Crystals that contain nitrogen, minimum direct gap, volume per atom and effective hole mass

For 12 crystals that contain nitrogen, we calculated the minimum direct gap, volume per atom and effective hole mass with LAK, using VASP. The results are collected in the following table. The column with the mean atomic mass needs no calculation, since the formula alone determines it.

\begin{tabular}{lrrrrr}
\hline
crystal & structure & minimum direct gap (eV) & mean atomic mass (u) & volume per atom (Å³) & hole mass (mₑ) \\
\hline
InP2N3 & Cm & 1.16 & 36 & 14.66 & 0.6 \\
InBN2 & P3m1 & 1.33 & 38 & 10.93 & 0.4 \\
ScAlIn2N4 & Cm & 2.00 & 45 & 14.32 & 1.4 \\
InAlN2 & P3m1 & 1.62 & 42 & 13.25 & 0.5 \\
AlBAsN & R3m & 1.35 & 32 & 12.62 & 0.3 \\
Al2In3BN6 & P3m1 & 1.17 & 41 & 12.58 & 0.5 \\
Ga3AlN4 & P-43m & 3.05 & 37 & 11.42 & 0.5 \\
AlGa2BN4 & Pm & 3.67 & 29 & 9.90 & 0.6 \\
AlN & wurtzite & 5.36 & 20 & 10.48 & 0.7 \\
AlIn2BN4 & Cm & 1.12 & 40 & 11.86 & 1.3 \\
Ga2InBN4 & Pm & 1.87 & 40 & 11.31 & 0.5 \\
Si3N4 & P6\_3/m & 5.59 & 20 & 10.44 & 1.0 \\
\hline
\end{tabular}

The effective hole mass is largest for ScAlIn2N4 (1.4 mₑ) and smallest for AlBAsN (0.3 mₑ). In this table, the minimum direct gap and the effective hole mass show no clear relation.